**Crystals that contain oxygen, calculated volume per atom and band gap**

For 18 crystals that contain oxygen, volume per atom and band gap were calculated with PBEsol using Quantum ESPRESSO. The results are listed below. The mean atomic mass column is derived from the formula and was not calculated.

| crystal | structure | volume per atom (Å³) | mean atomic mass (u) | band gap (eV) |
|---|---|---|---|---|
| LiMnO2 | Fddd | 9.0 | 23.5 | 0.9 |
| MnP2O6 | P-31m | 9.2 | 23.7 | 2.1 |
| Sc4Al3GaO12 | R3 | 10.2 | 26.1 | 4.3 |
| ZnCu2SiO4 | P-3m1 | 10.6 | 35.6 | 0.0 |
| ZrHfTi2O8 | C2 | 12.8 | 41.1 | 2.6 |
| TaPO5 | C2/c | 12.9 | 41.7 | 3.7 |
| Zn2GeSnO6 | R3 | 10.4 | 41.8 | 1.4 |
| V2SeO2 | I4_1md | 14.3 | 42.6 | 0.0 |
| Ti2AlBiO6 | R3 | 11.0 | 42.8 | 0.0 |
| ZrHfTiGeO8 | P2 | 12.5 | 43.2 | 3.1 |
| AlInO2 | P6_3/mmc | 11.7 | 43.4 | 0.0 |
| MgIn2O4 | spinel | 12.7 | 45.4 | 1.9 |
| SrSc2PbO6 | P4/mmm | 13.6 | 48.1 | 0.0 |
| Zr4Al2CO | P-3m1 | 16.4 | 55.9 | 0.0 |
| Hf3VO8 | C2/m | 11.7 | 59.5 | 0.0 |
| Ba3Nb2PbO9 | P6_3/mmc | 16.5 | 63.3 | 2.7 |
| HfO2 | P4_2/mnm | 12.4 | 70.2 | 3.9 |
| InAgO | C2/m | 17.9 | 79.6 | 0.0 |

- InAgO has the largest volume per atom, 17.9 Å³, and LiMnO2 the smallest, 9.0 Å³.
- Mean atomic mass and volume per atom tend to rise together: where mean atomic mass is higher, volume per atom is usually larger.
- Compare Hf3VO8 and V2SeO2: Hf3VO8 has the higher mean atomic mass (59.5 u, 42.6 u), yet its volume per atom of 11.7 Å³ is smaller than that of V2SeO2, 14.3 Å³.
- AlInO2 and TaPO5 also break the tendency. AlInO2 has the higher mean atomic mass of the two, 43.4 u against 41.7 u, but its volume per atom of 11.7 Å³ is smaller than the 12.9 Å³ of TaPO5.
- A similar mean atomic mass does not mean a similar volume per atom: Zn2GeSnO6 and V2SeO2 have 41.8 u and 42.6 u, but 10.4 Å³ and 14.3 Å³.